Shear modulus, volume per atom and Poisson's ratio of crystals that contain tin

For 6 crystals that contain tin, the shear modulus, volume per atom and Poisson's ratio were calculated with r2SCAN, using the unnamed code, and the results are collected in the following table.

| crystal | shear modulus (GPa) | volume per atom (Å³) | Poisson's ratio |
|---|---|---|---|
| SiGe2Sn (P-4m2) | 47 | 24.77 | 0.217 |
| Zr5Sn3 (P6_3/mcm) | 60 | 22.77 | 0.271 |
| Ca6SiSnN2 (Fm-3m) | 40 | 22.61 | 0.229 |
| GeSnSeS3 (C2/m) | 31 | 22.55 | 0.239 |
| MgSn2P2 (R-3m) | 32 | 22.35 | 0.252 |
| FeSn (CsCl type) | 46 | 14.80 | 0.370 |

FeSn shows the highest Poisson's ratio in the table (0.370), while the lowest belongs to SiGe2Sn (0.217). As the volume per atom increases, the Poisson's ratio mostly decreases. Compare Zr5Sn3 with GeSnSeS3. The volume per atom is larger for Zr5Sn3 (22.77 Å³, against 22.55 Å³), while the Poisson's ratio of Zr5Sn3 is higher (0.271, against 0.239).